## Minimum optical phonon frequency, mean nearest-neighbour distance, maximum zone-centre phonon frequency without LO shift and density across a set of crystals of space group Fm-3m

These 13 crystals of space group Fm-3m are listed with their minimum optical phonon frequency, mean nearest-neighbour distance, maximum zone-centre phonon frequency without LO shift and density, which we calculated with GFN1-xTB in tblite.

| crystal | min. optical phonon at Γ (cm⁻¹) | mean nearest-neighbour distance (Å) | max. phonon at Γ, no LO shift (cm⁻¹) | density (g/cm³) |
|---|---|---|---|---|
| MgAg6Cl8 | 23.4 | 2.61 | 240.35 | 4.8 |
| ZnAg6Cl8 | 23.3 | 2.62 | 236.88 | 4.9 |
| CdAg6Cl8 | 21.4 | 2.65 | 236.10 | 5.1 |
| AlRh7 | 108.6 | 2.67 | 276.26 | 11.5 |
| Rh7Sn | 121.3 | 2.70 | 247.54 | 12.5 |
| Ir7Sb | 72.7 | 2.72 | 220.70 | 21.5 |
| TiRh7 | 104.1 | 2.72 | 226.56 | 11.3 |
| AlIr7 | 72.6 | 2.73 | 270.65 | 19.9 |
| Rh7W | 92.8 | 2.73 | 219.68 | 13.0 |
| TiIr7 | 84.2 | 2.77 | 172.25 | 19.3 |
| Ir7W | 62.2 | 2.78 | 142.63 | 20.8 |
| AlPd7 | 66.0 | 2.79 | 212.27 | 10.4 |
| Pt7Sn | 66.7 | 2.87 | 176.85 | 18.5 |

Crystals with a higher maximum zone-centre phonon frequency without LO shift tend to have a smaller mean nearest-neighbour distance, though not in every case. Compare AlIr7 and CdAg6Cl8. The maximum zone-centre phonon frequency without LO shift of AlIr7 is higher (270.65 cm⁻¹ against 236.10 cm⁻¹), but its mean nearest-neighbour distance is larger (2.73 Å against 2.65 Å). AlRh7 and MgAg6Cl8 likewise go against the tendency. Although AlRh7 has a higher maximum zone-centre phonon frequency without LO shift than MgAg6Cl8 (276.26 cm⁻¹ and 240.35 cm⁻¹), the mean nearest-neighbour distance of AlRh7 is larger (2.67 Å and 2.61 Å). Pt7Sn has the largest mean nearest-neighbour distance in the table, 2.87 Å, while MgAg6Cl8 has the smallest, 2.61 Å.